Debye temperature and longitudinal speed of sound of crystals of three elements

To get a feel for how such data can be read, we start from a table of 7 crystals of three elements. Their Debye temperature and longitudinal speed of sound were calculated with PET-MAD-S 1.6 in UPET 0.3.1. We should keep in mind that the mean atomic mass is fixed by the formula and is therefore not a calculated result.

| crystal | mean atomic mass (u) | elastic Debye temperature (K) | longitudinal speed of sound (km/s) |
|---|---|---|---|
| NbMoN2 (P-3m1) | 54.22 | 714.82 | 8.035 |
| LaAlHg2 (Heusler) | 141.77 | 110.68 | 2.895 |
| MoPbO3 (cubic perovskite) | 70.23 | 357.40 | 5.455 |
| ZnCdSe2 (Pmc2_1) | 83.93 | 222.57 | 3.883 |
| K2MgI4 (I4/mmm) | 87.16 | 133.99 | 2.602 |
| ZrMoN2 (P-6m2) | 53.80 | 626.89 | 7.301 |
| In6AsP5 (C222) | 76.56 | 272.20 | 4.562 |

Reading down the column, we find that the longitudinal speed of sound is highest for NbMoN2, at 8.035 km/s, and lowest for K2MgI4, at 2.602 km/s. There is a clear trend between the Debye temperature and the longitudinal speed of sound. On the whole, the crystals with a higher Debye temperature also show a higher longitudinal speed of sound.

An exception can be found in K2MgI4 and LaAlHg2. With 133.99 K, K2MgI4 has a higher Debye temperature than LaAlHg2 with 110.68 K, yet its longitudinal speed of sound (2.602 km/s) is lower than the longitudinal speed of sound of LaAlHg2 (2.895 km/s). Among the crystals listed, 3 contain molybdenum. Their longitudinal speed of sound averages 6.930 km/s, compared with 3.486 km/s for the others.